## Calculated band gap and refractive index for crystals that contain lanthanum

The table lists the band gap and refractive index of 10 crystals that contain lanthanum, calculated with r2SCAN+D3(BJ) in the unnamed plane-wave code. The crystal structures come from an earlier relaxation with r2SCAN. We take the mean atomic mass from the formula. It is not a calculation result.

```
crystal    structure  band gap (eV)  long-wavelength refractive index  mean atomic mass (u)
LaYAl2O6        Imm2          4.671                               2.0                    38
LaNbO4        I4_1/a          4.669                               2.1                    49
Ba2LaTaO6       C2/m          4.134                               2.1                    69
Ca2LaTaO6       C2/m          3.948                               2.0                    50
LaMg2TaO6       C2/m          3.685                               2.0                    46
LaCO            C2/m          3.390                               2.1                    56
La4C4SO3          Cm          2.859                               2.1                    57
La2C2SO           Cm          2.467                               2.2                    58
LaCS            C2/m          2.008                               2.4                    61
LaNbS4        I4_1/a          1.583                               2.8                    60
```

The band gap ranges from 1.583 eV for LaNbS4 up to 4.671 eV for LaYAl2O6. In general, where the band gap is larger, the refractive index is lower. LaNbO4 and LaMg2TaO6 go the other way. LaNbO4 has the larger band gap, 4.669 eV against 3.685 eV, and still its refractive index is higher, 2.1 against 2.0. For the 4 crystals that contain sulfur, the band gap averages 2.229 eV. The rest average 4.083 eV.